# Calculated change in volume per atom and gap between filled and empty levels for point defects in crystals that contain potassium

The table below lists the change in volume per atom and gap between filled and empty levels of 10 point defects in crystals that contain potassium. All values were calculated with PBE in the unnamed plane-wave code.

| crystal | crystal structure | defect | change in volume (%) | gap between filled and empty levels (eV) |
|---|---|---|---|---|
| KAlF4 | I-4m2 | Sr-doped, cell of 48 atoms | 2.52 | 0.0 |
| KSbSe2 | P2/c | Te-doped, cell of 32 atoms | 1.32 | 1.1 |
| KSn2Cl5 | I4/mcm | 12.5% In | 0.99 | 0.3 |
| KCrP2S7 | C2 | 4.76% As | 0.62 | 0.8 |
| KCl | rock salt | S-doped, cell of 32 atoms | 0.50 | 0.0 |
| KBiTe2 | R-3m | As-doped, −0.8% biaxial strain in the (0001) plane, cell of 28 atoms | -0.24 | 0.0 |
| KBa4Sb3O | Fmmm | Sr-doped, cell of 36 atoms | -0.72 | 1.0 |
| K2TaNbO6 | P4/mmm | Ru-doped, cell of 40 atoms | -0.92 | 0.3 |
| K2Al2Sb2O7 | P-3m1 | Si-doped, cell of 26 atoms | -1.56 | 1.2 |
| KIn2AgS4 | I-4 | 25% Cl | -5.12 | 0.0 |

The change in volume per atom ranges from -5.12 % for KIn2AgS4 with 25% Cl to 2.52 % for Sr-doped KAlF4. No clear connection between the gap between filled and empty levels and the change in volume per atom can be seen in these data.